# Results for crystals that contain nitrogen: density and volume per atom

Below are 8 crystals that contain nitrogen. For each, the density and volume per atom were calculated. The calculations used r2SCAN in VASP.

```
crystal     structure  density (g/cm³)  volume per atom (Å³)
ScNbN2O          Cmmm             3.70                 16.35
Ba2N             R-3m             4.51                 35.45
YSc2GaN4           Cm             5.30                 11.93
ScAlIn2N4        Cmmm             6.53                 11.36
Zr2Hf2NbN5     I4/mmm            10.07                 11.58
Zr2Hf3TiN6       C2/m            10.28                 11.44
V3W4N7           P3m1            12.23                  9.56
TiW2N3          P-6m2            12.58                 10.06
```

The volume per atom ranges from 9.56 Å³ for V3W4N7 to 35.45 Å³ for Ba2N. The volume per atom tends to fall as the density rises. It is mostly smaller where the density is higher. Ba2N and ScNbN2O break the tendency. With 4.51 g/cm³, the density of Ba2N is higher than the 3.70 g/cm³ of ScNbN2O. Its volume per atom, 35.45 Å³, is larger than the 16.35 Å³ of ScNbN2O. Density is mean atomic mass divided by volume per atom. Ba2N has the larger volume per atom. Its mean atomic mass is also higher, 96 u against 36 u for ScNbN2O. The mass difference is large enough to make Ba2N the denser crystal.